For this sheet I ran r2SCAN calculations in VASP on 11 crystals of three elements. The table gives the resulting volume per atom and formation energy. I obtained the mean atomic mass from the formula of each crystal, not from the calculations.

<table>
<tr><th>crystal</th><th>structure</th><th>mean atomic mass (u)</th><th>volume per atom (Å³)</th><th>formation energy (eV/atom)</th></tr>
<tr><td>CuRh2Se4</td><td>spinel</td><td>84</td><td>19.6</td><td>−0.48</td></tr>
<tr><td>InAg2Sn</td><td>Cmmm</td><td>112</td><td>21.1</td><td>0.09</td></tr>
<tr><td>ScAlO3</td><td>R-3</td><td>24</td><td>10.1</td><td>−3.56</td></tr>
<tr><td>RuPbO3</td><td>P6_3/mmc</td><td>71</td><td>12.6</td><td>−1.10</td></tr>
<tr><td>TaVN2</td><td>Amm2</td><td>65</td><td>9.8</td><td>−1.33</td></tr>
<tr><td>ZnGeO3</td><td>R-3c</td><td>37</td><td>11.1</td><td>−1.54</td></tr>
<tr><td>K3SbO4</td><td>P-43n</td><td>38</td><td>20.6</td><td>−1.73</td></tr>
<tr><td>ZnCuS2</td><td>P3m1</td><td>48</td><td>18.4</td><td>−0.59</td></tr>
<tr><td>Ba3GaO</td><td>Pm-3m</td><td>100</td><td>32.0</td><td>−1.31</td></tr>
<tr><td>Li6BiSb</td><td>Pmmn</td><td>47</td><td>18.0</td><td>−0.70</td></tr>
<tr><td>AgAu2Sn3</td><td>P-6m2</td><td>143</td><td>23.0</td><td>−0.07</td></tr>
</table>

Among these crystals, the volume per atom of Ba3GaO is largest, at 32.0 Å³, while that of TaVN2 is smallest, at 9.8 Å³. Crystals with a larger volume per atom mostly have a higher mean atomic mass as well. One counterexample is K3SbO4 compared with RuPbO3. Its volume per atom is larger (20.6 Å³ versus 12.6 Å³), while its mean atomic mass is lower (38 u versus 71 u).